The band gap, electron affinity and ionisation energy given here for 16 films that contain oxygen are results of PBEsol+D3(BJ) calculations carried out with SIESTA. The calculations were based on structures previously relaxed with PBEsol.

| crystal | crystal structure | film | band gap (eV) | electron affinity (eV) | ionisation energy (eV) |
|---|---|---|---|---|---|
| GeO2(110) | rutile | 9.4 Å | 1.2 | 6.368 | 7.605 |
| SnO2(100) | I4/m | 16.0 Å | 0.8 | 6.323 | 7.091 |
| SiGeO4(010) | Cmmm | 15.3 Å | 2.2 | 5.480 | 7.702 |
| Ga2O3(100) | C2/m | 6.0 Å | 2.2 | 4.908 | 7.080 |
| NaAgO2(100) | C2/m | 8.4 Å | 0.5 | 4.880 | 5.382 |
| SiO2(110) | C222_1 | 13.1 Å | 2.0 | 4.827 | 6.876 |
| AlGaO3(11-20) | R3c | 4.9 Å | 2.0 | 4.788 | 6.813 |
| InGaZnO4(11-20) | R3m | 6.6 Å | 1.7 | 4.689 | 6.377 |
| MgGeO3(100) | Pnma | 7.7 Å | 1.9 | 4.490 | 6.431 |
| ZnSnO3(0001) | R-3 | 4.7 Å | 2.8 | 3.860 | 6.641 |
| Si2N2O(010) | Cmc2_1 | 5.5 Å | 2.7 | 3.715 | 6.383 |
| Sb2O3(001) | Pccn | 8.1 Å | 2.0 | 3.597 | 5.603 |
| In2Ag3BiO6(010) | C2/m | 15.3 Å | 1.6 | 3.425 | 4.990 |
| Mg3ZnO4(010) | C2/m | 7.5 Å | 1.4 | 2.909 | 4.333 |
| Al2O3(100) | C2/m | 17.3 Å | 4.2 | 2.733 | 6.949 |
| NaAlO2(11-20) | R-3m | 8.6 Å | 3.2 | 1.743 | 4.910 |

The ionisation energy ranges from 4.333 eV for Mg3ZnO4(010) to 7.702 eV for SiGeO4(010). Where the electron affinity is larger, the ionisation energy is usually higher too. This does not hold for NaAgO2(100) and Al2O3(100). The electron affinity of NaAgO2(100) is larger, 4.880 eV against 2.733 eV, while its ionisation energy is lower, 5.382 eV against 6.949 eV. A mean ionisation energy of 7.246 eV is found for the 3 crystals that contain germanium, compared with 6.110 eV for the rest.